# Calculated lattice parameter a, density and lattice parameter b of crystals of space group Immm that contain copper

LAMMPS was used with EAM to calculate the lattice parameter a, density and lattice parameter b of 10 crystals of space group Immm that contain copper. The table gives the results. Mean atomic mass depends only on the formula. It is not a result of the calculations.

```
crystal   a (Å)  density (g/cm³)  b (Å)  mean atomic mass (u)
Cu2Pt      2.56             14.7  3.675                107.39
AlCu2Ag2   2.79              8.1  3.892                 73.96
Co2Cu3     2.53              8.9  3.578                 61.70
Ni2Cu3     2.51              8.8  3.617                 61.60
Co2NiCu2   2.51              8.9  3.580                 60.73
Co2Ni2Cu   2.51              8.9  3.551                 59.76
Fe2NiCu2   2.52              8.5  3.648                 59.50
Al3Cu2     2.70              5.2  3.566                 41.61
Al2Cu      2.76              4.3  3.968                 39.17
Al4Cu      2.76              4.0  3.780                 34.29
```

Where the lattice parameter b is larger, the lattice parameter a is mostly larger too. Check Ni2Cu3 and Al3Cu2 for yourself. Ni2Cu3 has the larger lattice parameter b (3.617 Å, against 3.566 Å for Al3Cu2), yet its lattice parameter a (2.51 Å) is smaller than that of Al3Cu2 (2.70 Å). 4 crystals in the table contain aluminium. Their mean lattice parameter a is 2.75 Å. The others average 2.52 Å.